## A comparison of single layers by ionisation energy and band gap

For this report I calculated the ionisation energy and band gap of 11 single layers with PBE, using VASP, and the results are collected in the table. The atomic positions and cell shapes come from a relaxation that I had done before with PBEsol.

```
crystal    ionisation energy (eV)  band gap (eV)
GeSnO4                       8.42           3.00
AlClO                        7.85           5.99
CdGeCl6                      7.67           2.73
NaNbCl6                      7.67           2.38
CdGeBr6                      6.90           1.61
ZrSnS4                       6.50           0.29
W2MoO6                       6.41           1.24
Ga5In3Se8                    5.91           1.84
Hf2Se3S                      5.58           0.55
PtSnSe4                      5.42           0.84
AsP                          4.48           0.58
```

Crystals with a higher ionisation energy mostly have a larger band gap as well, though this is a tendency and not a strict rule. An example that breaks the pattern is ZrSnS4 compared with PtSnSe4. Its ionisation energy (6.50 eV) is higher than that of PtSnSe4 (5.42 eV), and still its band gap (0.29 eV) is smaller than the 0.84 eV of PtSnSe4.